The table below lists the mean nearest-neighbour distance and work function of 9 sheets that contain oxygen, which I calculated with PBE+D3(BJ) in VASP.

```
crystal                  form  mean nearest-neighbour distance (Å)  work function (eV)
CuSnO2               3 layers                               2.0248                5.14
MoSO             single layer                               2.2510                5.14
TiClO                2 layers                               2.1327                5.15
RuCl2O           single layer                               2.1140                5.67
Sr2CuI2O2        single layer                               2.5660                6.02
TaNbO4           single layer                               2.0281                6.87
FeCoO4               2 layers                               1.8757                7.51
CrCo3O8              2 layers                               1.8752                7.55
CoO2       parallel, O over O                               1.8712                7.68
```

At one end of the range in mean nearest-neighbour distance stands Sr2CuI2O2 with 2.5660 Å, at the other CoO2 with 1.8712 Å. On the whole, crystals with a larger mean nearest-neighbour distance have a smaller work function, though the rule is not strict. I would point to Sr2CuI2O2 and CuSnO2 as a case that goes against this. Although Sr2CuI2O2 has the larger mean nearest-neighbour distance (2.5660 Å, compared with 2.0248 Å), its work function (6.02 eV) is larger than that of CuSnO2 (5.14 eV).